## Table of change in volume per atom, distance to the site's neighbours and density of states near the Fermi level for bismuth-doped crystals

Listed are 9 bismuth-doped crystals and their change in volume per atom, distance to the site's neighbours and density of states near the Fermi level. The calculations used PBEsol and were carried out in GPAW 26.7.0.

\begin{tabular}{lrrrrr}
\hline
crystal & crystal structure & defect & change in volume (\%) & mean distance to neighbours (Å) & DOS within 0.4 eV of the Fermi level (states/eV per atom) \\
\hline
GeSn & P3m1 & Bi-doped, cell of 24 atoms & 1.5 & 2.887 & 0.18 \\
AuSb2 & Pa-3 & Bi-doped, cell of 24 atoms & 0.7 & 2.873 & 0.41 \\
GePb & P3m1 & Bi-doped, cell of 24 atoms & -0.3 & 3.557 & 0.45 \\
AlAgTe2 & R-3m & Bi-doped, cell of 28 atoms & 0.4 & 2.927 & 0.38 \\
Si5Ge2SnC4 & P3m1 & Bi-doped, cell of 36 atoms & 4.0 & 2.490 & 0.16 \\
SiGeSn & P3m1 & Bi-doped, cell of 24 atoms & 3.1 & 2.809 & 0.14 \\
Ta2NbWC4 & P3m1 & Bi-doped, cell of 32 atoms & 2.9 & 2.388 & 0.27 \\
TaNbC2 & P-6m2 & Bi-doped, cell of 32 atoms & 2.8 & 2.315 & 0.33 \\
Ag2F & CdI2 type & Bi-doped, cell of 27 atoms & 3.1 & 2.516 & 0.17 \\
\hline
\end{tabular}

Among these crystals, Bi-doped GePb has the highest density of states near the Fermi level (0.45 states/eV per atom) and Bi-doped SiGeSn the lowest density of states near the Fermi level (0.14 states/eV per atom). In most pairs of crystals, the one with the higher density of states near the Fermi level has the smaller change in volume per atom.

Not every crystal fits. Bi-doped AuSb2 has the higher density of states near the Fermi level (0.41 states/eV per atom, against 0.38 states/eV per atom for Bi-doped AlAgTe2) but the larger change in volume per atom (0.7 %, against 0.4 %). The mean density of states near the Fermi level is 0.16 states/eV per atom for the 3 crystals that contain tin and 0.34 states/eV per atom for all others.